Listed below are 15 crystals of four elements with their shear modulus, elastic constant C13 and mean nearest-neighbour distance, all calculated with MACE-MPA-0 using MACE.

```
crystal     structure  shear modulus (GPa)  C13 (GPa)  mean nearest-neighbour distance (Å)
Ba4BiPO          I4mm                15.99      18.38                                2.890
Mg2ZnCdSe4      I-42m                18.07      39.00                                2.551
CaIn2SbP       P6_3mc                19.51      33.07                                2.825
GaIn4As4P       I-4m2                23.68      47.88                                2.608
Al6Sb2As3P       P3m1                32.60      50.33                                2.635
CaMgPt3O8         R3m                38.94      68.94                                2.076
BeGeAsP           R3m                39.68      53.78                                2.247
GaInBi2O6          R3                41.85      95.56                                2.124
Ta3Nb3C2S4      P-3m1                42.37     130.01                                2.371
CaMgV2P4       P4/mmm                42.79      12.01                                2.576
Al5GaP3N3        P3m1                52.08      86.81                                2.046
Si5GeSnC5        P3m1                74.75     103.62                                1.958
ZrTiPb2O6      P4/mmm                78.98     105.81                                2.177
Ba3Zr2HfO9     P4/mmm                89.05      83.59                                2.288
Ta2NbVC2         P3m1               110.49     161.92                                2.148
```

Among these crystals, the mean nearest-neighbour distance is largest for Ba4BiPO (2.890 Å) and smallest for Si5GeSnC5 (1.958 Å). The mean nearest-neighbour distance tends to fall as the elastic constant C13 rises across the table. The tendency does not hold for Ta3Nb3C2S4 and CaMgPt3O8. Although Ta3Nb3C2S4 has a higher elastic constant C13, 130.01 GPa against 68.94 GPa, its mean nearest-neighbour distance of 2.371 Å is larger than the 2.076 Å of CaMgPt3O8.